# Computed distance to the site's neighbours and change in volume per atom of point defects in crystals that contain indium

All values in the table come from MACE-MPA-0 calculations in MACE, and they cover the distance to the site's neighbours and change in volume per atom of 19 point defects in crystals that contain indium.

```
crystal,crystal structure,defect,mean distance to neighbours (Å),change in volume (%)
AlGaInSb2P,C222_1,"Ni-doped, cell of 24 atoms",2.45,-2.0
InAuPd2Sn,P3m1,"Fe-doped, cell of 30 atoms",2.81,-1.1
Ga3InAs3P,Pm,"S-doped, cell of 32 atoms",2.57,-0.8
InS,Pnnm,"Cd-doped, cell of 32 atoms",2.66,-0.6
AlGaInP3,P3m1,"Sc-doped, cell of 24 atoms",2.52,-0.5
AlInBAs3,P3m1,"Cd-doped, cell of 24 atoms",2.59,-0.4
In3BiO6,R3,"Sn-doped, cell of 30 atoms",2.15,-0.1
GaInSe2,P4/mmm,"Sb-doped, cell of 32 atoms",2.93,0.0
AlGa2InSbAs3,Cm,"Cd-doped, cell of 32 atoms",2.68,0.0
AlIn3P4,P-42m,"Zn-doped, −2.4% biaxial strain in the (001) plane, cell of 32 atoms",2.41,0.1
LiInTe2,I-42d,"Sn-doped, cell of 32 atoms",2.85,0.2
In4SbAs2P,R3m,"Te-doped, cell of 32 atoms",2.92,0.3
AlGa2InO6,R3,"Cd-doped, cell of 40 atoms",2.31,0.3
ScAl2InO6,R3,"Ga-doped, cell of 40 atoms",2.02,1.2
InP,rock salt,"Cl-doped, cell of 32 atoms",2.94,1.3
AlIn2SbP2,P3m1,"Te-doped, cell of 24 atoms",2.83,2.6
In3Au2Sn,R-3m,25% Cd,3.02,3.0
InBSbN,R3m,"S-doped, cell of 28 atoms",1.94,3.4
InCu3O2,R-3m,16.7% Pb,2.68,9.3
```

The largest change in volume per atom belongs to InCu3O2 with 16.7% Pb (9.3 %), while Ni-doped AlGaInSb2P has the smallest (-2.0 %). I can't see any clear relation between the distance to the site's neighbours and the change in volume per atom in this table.